# Outward shift of the neighbours, maximum gap near the Fermi level, defect formation energy and maximum atomic spin moment of tin vacancies

We calculated the outward shift of the neighbours, maximum gap near the Fermi level, defect formation energy and maximum atomic spin moment of 6 tin vacancies with PBE, using the unnamed code, and collect the values below.

```
crystal      crystal structure                                             defect  mean outward shift of neighbours (Å)  max. gap near the Fermi level (eV)  defect formation energy (eV)  max. spin moment of an atom (μB)
Sn4Se7S                      –  Sn vacancy (site 4 of 4), sheet, cell of 35 atoms                                  0.22                                 0.5                         3.871                              0.36
Zn2GeSnO6                   R3                       Sn vacancy, cell of 39 atoms                                  0.14                                 1.4                         8.713                              0.34
GeSnO4                  P2_1/c                       Sn vacancy, cell of 35 atoms                                  0.08                                 0.8                        10.825                              0.56
Si3GeSn4O16               Imm2         Sn vacancy (site 3 of 4), cell of 23 atoms                                  0.07                                 1.6                        10.200                              0.47
Cs2SnI6                  Fm-3m                       Sn vacancy, cell of 35 atoms                                 -0.02                                 0.2                         4.946                              0.53
SiGeSnN4                    Pm         Sn vacancy (site 1 of 2), cell of 27 atoms                                 -0.22                                 0.8                         6.471                              0.68
```

The table shows a tendency for the maximum atomic spin moment to drop as the outward shift of the neighbours rises. An exception appears between the Sn vacancy in Sn4Se7S (outward shift of the neighbours 0.22 Å, maximum atomic spin moment 0.36 μB) and the Sn vacancy in Zn2GeSnO6 (outward shift of the neighbours 0.14 Å, maximum atomic spin moment 0.34 μB). The outward shift of the neighbours is larger for the Sn vacancy in Sn4Se7S, but its maximum atomic spin moment is larger. At the top of the outward shift of the neighbours range stands the Sn vacancy in Sn4Se7S with 0.22 Å. At the bottom stands the Sn vacancy in SiGeSnN4 with -0.22 Å.

Energies below refer to neutral defects, with atoms added or removed by exchange with the pure elements.